### Crystals that contain nickel: density, minimum optical phonon frequency and Fermi velocity

We calculate the density, minimum optical phonon frequency and Fermi velocity of 7 crystals that contain nickel. We use LDA and run the calculations in Quantum ESPRESSO 7.5. The table below shows the results.

| crystal | structure | density (g/cm³) | min. optical phonon at Γ (cm⁻¹) | mean Fermi velocity (×10⁵ m/s) |
|---|---|---|---|---|
| NiSi2 | fluorite | 5.0 | 314 | 6.6 |
| NiMo3 | Cu3Au type | 10.5 | 194 | 5.6 |
| Al2CoNi | P4/mmm | 6.4 | 191 | 4.0 |
| Hf2Ni | antifluorite | 12.4 | 154 | 2.9 |
| TaInNi2 | Heusler | 12.5 | 144 | 3.7 |
| NiPt2 | fluorite | 16.8 | 131 | 2.2 |
| TaNi2Pb | Heusler | 14.5 | 112 | 4.7 |

The Fermi velocity and the density tend to move in opposite directions. A higher Fermi velocity usually goes with a lower density. An exception is TaNi2Pb against Hf2Ni: TaNi2Pb has the higher Fermi velocity of the two (4.7 ×10⁵ m/s against 2.9 ×10⁵ m/s), yet its density of 14.5 g/cm³ is higher than that of Hf2Ni (12.4 g/cm³). The Fermi velocity of NiSi2 is 6.6 ×10⁵ m/s. This is the highest value here. The lowest value belongs to NiPt2, at 2.2 ×10⁵ m/s. LDA usually gives volumes slightly smaller than measured ones. So its densities come out slightly too high.